Using Quantum ESPRESSO 7.5, we computed the band gaps of 10 crystals of space group R-3m at the rVV10 level. The results are listed in the table. All calculations were performed on structures that had previously been relaxed with r2SCAN. Unlike the other columns, the mean atomic mass does not result from the calculations and is obtained from the formula alone.

| crystal | mean atomic mass (u) | band gap (eV) |
|---|---|---|
| TaWSi2 | 105.2 | 0.000 |
| TaMoSi2 | 83.3 | 0.000 |
| NaYSe2 | 67.5 | 1.791 |
| NaYS2 | 44.0 | 2.251 |
| RbN3 | 31.9 | 3.599 |
| Ti3AlN4 | 28.3 | 0.000 |
| Sc3AlN4 | 27.2 | 0.273 |
| KN3 | 20.3 | 3.842 |
| NaN3 | 16.3 | 3.892 |
| LiN3 | 12.2 | 3.563 |

For the majority of entries, a crystal whose mean atomic mass is higher than that of another has a smaller band gap. This trend is not without exceptions. NaYSe2 has a higher mean atomic mass than Ti3AlN4 (67.5 u against 28.3 u), yet its band gap is larger (1.791 eV against 0.000 eV). The mean band gap is 2.528 eV among the 6 crystals that contain nitrogen and 1.010 eV among the remaining ones.